This record gives calculated formation energy and product of resistivity and mean free path for 6 crystals that contain gallium. The calculations were run in the unnamed code with PBEsol. Unlike the other columns, the mean atomic mass came directly from the composition.

```
crystal	formation energy (eV/atom)	mean atomic mass (u)	resistivity × mean free path (×10⁻¹⁶ Ω m²)
BaMgGa3 (I-4m2)	-0.4233	74.2	20.15
AlGaAsN (Pmm2)	-0.3646	46.4	33.87
AlGaAu (half-Heusler)	-0.3490	97.9	10.05
Ta3GaRu2 (P4/mmm)	-0.2297	135.8	12.06
Ga2SbP (R-3m)	-0.0379	73.0	8.81
Ga2Cu3 (R-3m)	-0.0171	66.0	10.51
```

A higher formation energy mostly went together with a smaller product of resistivity and mean free path. Against the tendency, AlGaAsN shows a higher formation energy than BaMgGa3 (-0.3646 eV/atom vs. -0.4233 eV/atom), while its product of resistivity and mean free path is larger (33.87 ×10⁻¹⁶ Ω m² vs. 20.15 ×10⁻¹⁶ Ω m²). Ga2Cu3 came out with the highest formation energy, -0.0171 eV/atom. At the other end, BaMgGa3 gave -0.4233 eV/atom.